Using PBE in the unnamed code, we obtain the maximum shift of a host atom, gap between filled and empty levels and defect formation energy of 7 oxygen interstitials in crystals that contain tin. The table below lists the results.

| crystal | crystal structure | defect | max. shift of a host atom (Å) | gap between filled and empty levels (eV) | defect formation energy (eV) |
|---|---|---|---|---|---|
| Si8Ge3Sn | Cm | O interstitial, cell of 25 atoms | 0.384 | 0.10 | -2.479 |
| ZrPdSn | half-Heusler | O interstitial, cell of 25 atoms | 0.393 | 0.20 | -1.052 |
| TiPtSn | half-Heusler | O interstitial, cell of 25 atoms | 0.234 | 0.21 | -0.454 |
| BaSnP2O8 | C2/m | O interstitial, cell of 37 atoms | 1.044 | 3.71 | 1.789 |
| SnSiO4 | Cmmm | O interstitial, cell of 25 atoms | 0.712 | 2.00 | 1.888 |
| GeSnO4 | Cmmm | O interstitial, cell of 25 atoms | 0.709 | 0.99 | 2.084 |
| SnO2 | P4_2/mnm | O interstitial, cell of 25 atoms | 0.726 | 0.78 | 2.438 |

Where the maximum shift of a host atom is larger, the gap between filled and empty levels is mostly larger too. The O interstitial in Si8Ge3Sn and the O interstitial in TiPtSn go against this tendency: the O interstitial in Si8Ge3Sn has the larger maximum shift of a host atom (0.384 Å against 0.234 Å), yet its gap between filled and empty levels is smaller (0.10 eV against 0.21 eV).

Defect energies refer to neutral defects, with atoms exchanged with the pure elements.